### Calculated electron affinity and minimum direct gap of sheets that contain tellurium

The electron affinity and minimum direct gap of 8 sheets that contain tellurium are listed below. They were computed with VASP, using r2SCAN. The geometry of each crystal was relaxed beforehand, using PBE+D3(BJ).

```
crystal                       form  electron affinity (eV)  minimum direct gap (eV)
Bi2Sb4Te6Se3              2 layers                    4.34                     0.64
Bi2Te3                    3 layers                    4.36                     0.65
Sb2Te3        parallel, Te over Te                    4.06                     0.77
In2Te5                    2 layers                    4.05                     1.27
Sc2Te3                    3 layers                    4.92                     1.27
BiSb3Te2Se4           single layer                    4.56                     1.31
MoTeSe                    4 layers                    4.52                     1.39
Ga4Te2SeS             single layer                    3.99                     1.78
```

No clear link between the electron affinity and the minimum direct gap can be seen here. Among the crystals, 3 contain bismuth. Their mean minimum direct gap is 0.87 eV, against 1.30 eV for the rest.